# Distance to the site's neighbours and density of states near the Fermi level for a set of point defects in crystals that contain magnesium

The following table covers 7 point defects in crystals that contain magnesium. The distance to the site's neighbours and density of states near the Fermi level given there were calculated in VASP with PBE.

```
crystal     crystal structure                                                             defect  mean distance to neighbours (Å)  DOS within 0.4 eV of the Fermi level (states/eV per atom)
CaMg4Hf                 P-6m2                                                            16.7% Y                            3.497                                                       1.00
Mg3ZnN                  Pm-3m                                         Co-doped, cell of 35 atoms                            2.949                                                       0.38
MgCu2             cubic Laves                                         Ag-doped, cell of 24 atoms                            2.602                                                       0.38
LiMg2Pt                  R-3m  In-doped, +2% biaxial strain in the (111) plane, cell of 32 atoms                            2.900                                                       0.35
MgAg                CsCl type                                         In-doped, cell of 32 atoms                            2.938                                                       0.29
Li2Mg3As2S             P4/mmm                                         Br-doped, cell of 32 atoms                            2.833                                                       0.16
MgSnN2                  P-6m2                                          S-doped, cell of 32 atoms                            2.440                                                       0.05
```

The largest distance to the site's neighbours belongs to CaMg4Hf with 16.7% Y (3.497 Å), and the smallest distance to the site's neighbours to S-doped MgSnN2 (2.440 Å). There is a general tendency for the density of states near the Fermi level to be higher where the distance to the site's neighbours is larger. For In-doped MgAg and Ag-doped MgCu2 the tendency is reversed. The distance to the site's neighbours is 2.938 Å for In-doped MgAg and 2.602 Å for Ag-doped MgCu2, while the density of states near the Fermi level is 0.29 states/eV per atom and 0.38 states/eV per atom, so that the density of states near the Fermi level of In-doped MgAg is lower despite its larger distance to the site's neighbours.